# Results for crystals of two elements: density and maximum atomic spin moment

I calculated the density and maximum atomic spin moment of 9 crystals of two elements with PBEsol, using VASP, and the values are collected below.

| crystal | density (g/cm³) | max. spin moment of an atom (μB) |
|---|---|---|
| Ni3Pd (Pmmm) | 10.2 | 0.699 |
| MnCd3 (P4/mmm) | 8.8 | 3.517 |
| CrPb2 (P6_422) | 10.5 | 3.787 |
| Fe4Ni (I4/mmm) | 8.4 | 2.623 |
| RuGe2 (I4/mmm) | 9.2 | 0.224 |
| FeNi3 (Pmmn) | 9.1 | 2.720 |
| FeS (R-3m) | 5.6 | 2.651 |
| MnNi3 (P-6m2) | 9.3 | 0.497 |
| CoW5 (Cmmm) | 18.1 | 1.237 |

I find no clear link between the maximum atomic spin moment and the density in this set. The maximum atomic spin moment ranges from 0.224 μB for RuGe2 to 3.787 μB for CrPb2.